### Work function, mean nearest-neighbour distance and density of states near the Fermi level for films that contain hafnium: calculated values

The table below gives the work function, mean nearest-neighbour distance and density of states near the Fermi level of 8 films that contain hafnium, as calculated with PBEsol in VASP 6.6.1.

```
crystal         crystal structure                     film  work function (eV)  mean nearest-neighbour distance (Å)  DOS within 0.2 eV of the Fermi level (states/eV per atom)
HfTaN2(11-20)               P-6m2                    6.0 Å               4.101                                 2.08                                                       0.43
HfWN2(11-20)                P-6m2                    4.4 Å               4.071                                 2.09                                                       0.76
HfTa4C5(100)                 C2/m                   13.7 Å               4.463                                 2.13                                                       0.34
HfBe2(11-20)               P6/mmm                    9.4 Å               4.296                                 2.31                                                       0.96
ZrHfSi2(010)               Pmc2_1                    5.2 Å               4.028                                 2.55                                                       1.02
HfNi2Pt2W(100)                  –   8 Å, Pt at the surface               5.190                                 2.56                                                       0.88
Hf3TiAl4(110)                   –  12 Å, Ti at the surface               3.551                                 2.71                                                       1.04
ZrHfAu(001)                     –  12 Å, Zr at the surface               4.049                                 2.91                                                       1.13
```

Where the work function is larger, the density of states near the Fermi level is mostly lower. Against this tendency, HfBe2(11-20) has a larger work function than HfWN2(11-20) (4.296 eV against 4.071 eV) and still a higher density of states near the Fermi level (0.96 states/eV per atom against 0.76 states/eV per atom).

The work function ranges from 3.551 eV for Hf3TiAl4(110) to 5.190 eV for HfNi2Pt2W(100). The work function is almost equal for HfWN2(11-20) (4.071 eV) and ZrHfAu(001) (4.049 eV), whereas the density of states near the Fermi level differs clearly, at 0.76 states/eV per atom against 1.13 states/eV per atom.